This table reports the defect formation energy and outward shift of the neighbours of 11 point defects in crystals that contain indium, calculated with MACE-MPA-0 using MACE.

| crystal | crystal structure | defect | defect formation energy (eV) | mean outward shift of neighbours (Å) |
|---|---|---|---|---|
| AlGa3In2As6 | Cm | In vacancy (site 2 of 2), cell of 35 atoms | 2.016 | −0.363 |
| AlInCdO4 | R3m | In-on-Cd antisite, cell of 28 atoms | −0.714 | −0.080 |
| AlGa2InO6 | Cm | Al-on-Ga antisite (4-fold site), cell of 30 atoms | −2.503 | −0.075 |
| Li2LuIn | Heusler | In vacancy, cell of 31 atoms | 3.118 | −0.062 |
| AlInAsP | R3m | As-on-In antisite, cell of 28 atoms | 1.581 | −0.048 |
| Al2InAsP2 | Imm2 | As-on-In antisite, cell of 30 atoms | 1.359 | −0.043 |
| GaInSbP | P3m1 | In-on-Sb antisite, cell of 36 atoms | 0.981 | −0.018 |
| InBiBr6 | – | Bi vacancy, sheet, cell of 31 atoms | 4.257 | 0.113 |
| Zn2Al3InO8 | Cm | O vacancy (site 2 of 8), cell of 27 atoms | 5.391 | 0.124 |
| Al3InO6 | R3 | In-on-Al antisite (site 2 of 3), cell of 40 atoms | 4.380 | 0.158 |
| In2CdO4 | spinel | In vacancy, cell of 27 atoms | 8.064 | 0.219 |

Moving to entries with a larger outward shift of the neighbours, one usually finds that the defect formation energy is higher as well. Compared with the In vacancy in AlGa3In2As6, the In-on-Sb antisite in GaInSbP has a larger outward shift of the neighbours (−0.018 Å vs. −0.363 Å) and still a lower defect formation energy (0.981 eV vs. 2.016 eV), contrary to the trend. At the upper end of the range of outward shift of the neighbours lies the In vacancy in In2CdO4 with 0.219 Å, and at the lower end the In vacancy in AlGa3In2As6 with −0.363 Å. All defects are treated as neutral. Their energies are given for atoms exchanged with the pure elements.